This table gives the surface energy and electron affinity of 11 films with (11-20) faces. The figures were calculated, using PBE within CP2K.

| crystal | crystal structure | film | surface energy (J/m²) | electron affinity (eV) |
|---|---|---|---|---|
| YBiO3(11-20) | P3m1 | 5.6 Å | 0.685 | 1.98 |
| BaHfO2(11-20) | R3m | 5.6 Å | 0.056 | 2.07 |
| HfSiC2(11-20) | R3m | 9.9 Å | 1.498 | 2.81 |
| ZnS(11-20) | P6_3mc | 7.7 Å | 0.387 | 3.64 |
| In2SbP(11-20) | P3m1 | 4.4 Å | 0.278 | 3.65 |
| Si9Pb(11-20) | R3m | 5.9 Å | 1.007 | 4.03 |
| Al2SbAs(11-20) | R3m | 8.5 Å | 0.552 | 4.16 |
| MgZn2CdO4(11-20) | P3m1 | 5.0 Å | 0.892 | 4.32 |
| Al3Ga2Sb5(11-20) | R3m | 6.6 Å | 0.521 | 4.77 |
| CrAuS2(11-20) | R-3m | 7.1 Å | 0.627 | 4.96 |
| Al3Sb2As(11-20) | P3m1 | 6.4 Å | 0.587 | 5.00 |

For the surface energy, the extremes are HfSiC2(11-20) (1.498 J/m²) and BaHfO2(11-20) (0.056 J/m²), the former being the highest and the latter the lowest. Sorting the crystals by electron affinity does not bring any clear order to the surface energy.